## Computed values for crystals of space group Pm: density, volume per atom and formation energy

Below, 10 crystals of space group Pm are compared by their density, volume per atom and formation energy, each calculated with PBE+D3(BJ) as implemented in GPAW.

```
crystal      density (g/cm³)  volume per atom (Å³)  formation energy (eV/atom)
W4As3Te2Cl3             8.55                  21.4                       −0.04
SbAs3Te3Se3             6.24                  25.7                       −0.07
Al4Te2SeS               3.68                  26.7                       −0.51
Mo2SeS3                 5.68                  17.9                       −0.93
NbAlBr2N2               4.94                  17.2                       −0.91
Na2PH2Cl                1.95                  16.2                       −0.65
NbWSe2S2                7.17                  19.2                       −0.88
TaMo3Te3Se5             7.96                  21.7                       −0.53
VW3Se6S2                8.33                  18.9                       −0.68
GeSnTe2S2               5.64                  25.0                       −0.18
```

The highest density in the table belongs to W4As3Te2Cl3 (8.55 g/cm³), and the lowest to Na2PH2Cl (1.95 g/cm³). We find no consistent pattern linking the density to the formation energy in this table. Mo2SeS3 and GeSnTe2S2 have nearly the same density (5.68 g/cm³ and 5.64 g/cm³), yet their formation energy values differ clearly, at −0.93 eV/atom and −0.18 eV/atom. The mean density is 8.02 g/cm³ among the 3 crystals that contain tungsten and 5.16 g/cm³ among the rest.